# Computed maximum shift of a host atom, defect formation energy and outward shift of the neighbours for a set of nickel vacancies

The table holds maximum shift of a host atom, defect formation energy and outward shift of the neighbours for 7 nickel vacancies. The values come from PET-OMat-S calculations run in UPET 0.3.1.

```
crystal	crystal structure	defect	max. shift of a host atom (Å)	defect formation energy (eV)	mean outward shift of neighbours (Å)
NiRuGe4	R-3m	Ni vacancy, cell of 23 atoms	0.302	1.2	-0.009
NiSi2	I4/mmm	Ni vacancy, −0.75% biaxial strain in the (001) plane, cell of 23 atoms	0.295	2.3	-0.064
CoNiCu	I4mm	Ni vacancy, cell of 26 atoms	0.058	1.6	-0.028
FeCoNi6	P4/mmm	Ni vacancy (next to 4 Co and 8 Ni), cell of 31 atoms	0.047	1.7	-0.032
Ni2Pt	CdI2 type	Ni vacancy, cell of 26 atoms	0.045	1.4	-0.019
Co2NiS4	spinel	Ni vacancy, cell of 27 atoms	0.037	1.5	0.037
NiPt	P4/mmm	Ni vacancy, cell of 31 atoms	0.034	0.9	-0.025
```

The highest defect formation energy in the table belongs to the Ni vacancy in NiSi2 (2.3 eV), the lowest to the Ni vacancy in NiPt (0.9 eV). Outward shift of the neighbours and defect formation energy tend to move in opposite directions in this table. The Ni vacancy in Co2NiS4 goes against this: its outward shift of the neighbours is larger than that of the Ni vacancy in NiPt (0.037 Å against -0.025 Å), yet its defect formation energy is higher (1.5 eV against 0.9 eV). Only neutral defects are considered, and atoms are taken from or given to the pure elements.